Data on change in volume per atom, maximum gap near the Fermi level and distance to the site's neighbours for tellurium-doped crystals

For 11 tellurium-doped crystals, the change in volume per atom, maximum gap near the Fermi level and distance to the site's neighbours were calculated with PBE using VASP and are given below.

```
crystal       crystal structure                      defect  change in volume (%)  max. gap near the Fermi level (eV)  mean distance to neighbours (Å)
Li4Zn4As3P                P-43m  Te-doped, cell of 24 atoms                 4.971                                 0.5                             2.82
Al3SbAs2                   P3m1  Te-doped, cell of 24 atoms                 2.780                                 0.5                             2.76
Cs2Au2Br3Cl3               Fmm2  Te-doped, cell of 30 atoms                 1.351                                 1.0                             2.66
CsCl                  rock salt  Te-doped, cell of 32 atoms                 2.610                                 3.2                             3.74
K4NaCl5                    R-3m  Te-doped, cell of 30 atoms                 3.162                                 3.0                             3.42
PbSe                  rock salt  Te-doped, cell of 32 atoms                 1.137                                 0.4                             3.20
CaHCl                  P6_3/mmc  Te-doped, cell of 24 atoms                 4.046                                 3.2                             3.13
Cs2ZnBr4                   Pnma  Te-doped, cell of 28 atoms                 1.223                                 2.0                             2.59
Na4AgCl5                   Immm  Te-doped, cell of 30 atoms                 3.141                                 2.1                             2.97
Ga2InAsP2                 I-4m2  Te-doped, cell of 30 atoms                 2.766                                 0.4                             2.73
K5Sr2As3                 I4/mmm  Te-doped, cell of 30 atoms                 2.080                                 0.3                             3.83
```

With 3.83 Å, Te-doped K5Sr2As3 shows the largest distance to the site's neighbours. Te-doped Cs2ZnBr4 shows the smallest, with 2.59 Å. Across these crystals, the distance to the site's neighbours does not follow the change in volume per atom in any evident way.